## Crystals of three elements, with computed Young's modulus, transverse speed of sound and longitudinal speed of sound

For 15 crystals of three elements, the Young's modulus, transverse speed of sound and longitudinal speed of sound were calculated with PET-MAD-S 1.6, using UPET, and the results are collected in the following table.

```json
[
  {"crystal": "SiSn2Pb", "structure": "P3m1", "Young's modulus (GPa)": 47, "transverse speed of sound (km/s)": 1.726, "longitudinal speed of sound (km/s)": 3.347},
  {"crystal": "CdPbSe2", "structure": "R-3m", "Young's modulus (GPa)": 63, "transverse speed of sound (km/s)": 1.766, "longitudinal speed of sound (km/s)": 3.423},
  {"crystal": "Pb4SeS3", "structure": "Pmmm", "Young's modulus (GPa)": 67, "transverse speed of sound (km/s)": 1.844, "longitudinal speed of sound (km/s)": 3.413},
  {"crystal": "AlGa3Sb4", "structure": "P-4m2", "Young's modulus (GPa)": 70, "transverse speed of sound (km/s)": 2.309, "longitudinal speed of sound (km/s)": 4.082},
  {"crystal": "TiPdSi2", "structure": "P2_1/m", "Young's modulus (GPa)": 88, "transverse speed of sound (km/s)": 2.334, "longitudinal speed of sound (km/s)": 5.334},
  {"crystal": "RbNaF2", "structure": "P4/mmm", "Young's modulus (GPa)": 47, "transverse speed of sound (km/s)": 2.374, "longitudinal speed of sound (km/s)": 4.294},
  {"crystal": "NbWMo2", "structure": "Heusler", "Young's modulus (GPa)": 245, "transverse speed of sound (km/s)": 2.833, "longitudinal speed of sound (km/s)": 5.090},
  {"crystal": "AlInS3", "structure": "P6_3/mmc", "Young's modulus (GPa)": 86, "transverse speed of sound (km/s)": 2.908, "longitudinal speed of sound (km/s)": 5.801},
  {"crystal": "TaMo3C4", "structure": "Pm-3m", "Young's modulus (GPa)": 250, "transverse speed of sound (km/s)": 3.012, "longitudinal speed of sound (km/s)": 6.439},
  {"crystal": "MgHf3N4", "structure": "Pm-3m", "Young's modulus (GPa)": 422, "transverse speed of sound (km/s)": 3.923, "longitudinal speed of sound (km/s)": 6.483},
  {"crystal": "W2Si3Ge", "structure": "Amm2", "Young's modulus (GPa)": 383, "transverse speed of sound (km/s)": 3.930, "longitudinal speed of sound (km/s)": 6.237},
  {"crystal": "NbMo3N4", "structure": "P-3m1", "Young's modulus (GPa)": 442, "transverse speed of sound (km/s)": 4.460, "longitudinal speed of sound (km/s)": 7.742},
  {"crystal": "Y2Sc5N7", "structure": "R-3m", "Young's modulus (GPa)": 345, "transverse speed of sound (km/s)": 5.505, "longitudinal speed of sound (km/s)": 8.732},
  {"crystal": "GaAl3N4", "structure": "Pm", "Young's modulus (GPa)": 303, "transverse speed of sound (km/s)": 5.516, "longitudinal speed of sound (km/s)": 9.420},
  {"crystal": "TiSi2C3", "structure": "P3m1", "Young's modulus (GPa)": 290, "transverse speed of sound (km/s)": 5.809, "longitudinal speed of sound (km/s)": 10.012}
]
```

- On the whole, a higher Young's modulus is accompanied by a higher longitudinal speed of sound, though some exceptions occur.
- The trend does not hold for MgHf3N4 and TiSi2C3: although MgHf3N4 has the higher Young's modulus of the two (422 GPa against 290 GPa), its longitudinal speed of sound of 6.483 km/s is lower than the 10.012 km/s of TiSi2C3.
- Averaged over the 4 crystals that contain nitrogen, the Young's modulus comes to 378 GPa, against 149 GPa for the crystals that do not.